Below you'll find 12 tellurium interstitials with their defect formation energy and maximum shift of a host atom. These are calculated values. The method was PET-OMat-S, run in UPET 0.3.1.

```
crystal     crystal structure                                                                        defect  defect formation energy (eV)  max. shift of a host atom (Å)
Ge3TeSeS                   Cm  Te interstitial, −1.5% biaxial strain in the (11-20) plane, cell of 25 atoms                           2.1                          3.491
FeTe2                    Pnnm                                             Te interstitial, cell of 25 atoms                           5.7                          2.442
ScTaGe2Te2               P4mm                                             Te interstitial, cell of 25 atoms                           5.9                          2.257
PtTe2                    Pa-3                                             Te interstitial, cell of 25 atoms                           3.6                          2.103
Zn3TeSeS                 P3m1                                             Te interstitial, cell of 37 atoms                           2.4                          1.632
Zn2BeHgTe4                 Pm                                             Te interstitial, cell of 33 atoms                           1.3                          1.488
PbTe                rock salt                                             Te interstitial, cell of 33 atoms                           1.9                          1.325
PdTe2                    Pa-3                                             Te interstitial, cell of 25 atoms                           2.9                          1.302
SnPb4TeSe4                R3m                                             Te interstitial, cell of 31 atoms                           1.9                          1.097
KLiTe                  P4/nmm    Te interstitial, +1.5% biaxial strain in the (001) plane, cell of 25 atoms                           1.5                          0.978
BaTe                CsCl type                                             Te interstitial, cell of 33 atoms                           3.9                          0.814
LaSbTe                 P4/nmm                                             Te interstitial, cell of 25 atoms                           3.8                          0.666
```

For defect formation energy, the Te interstitial in ScTaGe2Te2 is at the top with 5.9 eV. The Te interstitial in Zn2BeHgTe4 is at the bottom with 1.3 eV. Sorting by defect formation energy doesn't bring the maximum shift of a host atom into any clear order.

The defect energies refer to exchange of atoms with the pure elements. The defects themselves are neutral.